For 12 films with (11-20) faces we calculated the band gap, electron affinity and surface energy with LDA in CP2K, and the results are gathered in the table below.

```
crystal          crystal structure    film  band gap (eV)  electron affinity (eV)  surface energy (J/m²)
AlGaB2N4(11-20)               P3m1   5.8 Å            2.1                    3.26                  0.837
CuCl(11-20)               wurtzite   7.4 Å            1.4                    4.12                  0.181
NaYAsBr(11-20)                 R3m  16.5 Å            1.5                    2.85                  0.845
ZnCdTe2(11-20)                P3m1   8.8 Å            1.9                    3.56                  0.300
LaCuO2(11-20)                 R-3m   5.8 Å            1.6                    1.90                  0.999
Cd2TeSe(11-20)                P3m1   4.5 Å            2.3                    3.55                  0.298
ScZnAlO4(11-20)                R3m   4.9 Å            2.5                    3.61                  1.005
CdPbSeS(11-20)                 R3m   6.0 Å            1.2                    3.89                  0.471
YSc2AlN4(11-20)                R3m   7.9 Å            0.5                    2.95                  2.696
ZnHgSe2(11-20)                 R3m   8.3 Å            1.1                    4.49                  0.339
AlInAs2(11-20)                P3m1   8.3 Å            1.5                    3.92                  0.648
Cd2SeS(11-20)                 P3m1   4.2 Å            2.3                    3.86                  0.395
```

ScZnAlO4(11-20) shows the largest band gap in this set, 2.5 eV, and YSc2AlN4(11-20) the smallest, 0.5 eV. Knowing the band gap of a crystal here does not tell you much about its electron affinity, since the two are not related in any obvious way.